For this comparison I took 6 crystals that contain oxygen and calculated their band gaps with r2SCAN, using VASP. The structures themselves come from an earlier relaxation with PBE. The mean atomic mass in the table follows from the formula alone, not from any calculation.

```
crystal,structure,band gap (eV),mean atomic mass (u)
Ba2Sc2CuO6,I4/mmm,0.00,47.6
LaLuTa2O8,P2,4.49,67.0
BaSrMn2O6,Fm-3m,0.00,43.1
TaBi2PO8,Cm,3.14,63.2
TiVO4,Pmmm,0.00,27.1
ScPb2SbO6,Imm2,3.28,67.7
```

I see a general tendency for the band gap to be larger when the mean atomic mass is higher. It is a tendency, not a law. ScPb2SbO6 and LaLuTa2O8 break the pattern. With 67.7 u, ScPb2SbO6 has the higher mean atomic mass (against 67.0 u for LaLuTa2O8), while its band gap of 3.28 eV is smaller than the 4.49 eV of LaLuTa2O8.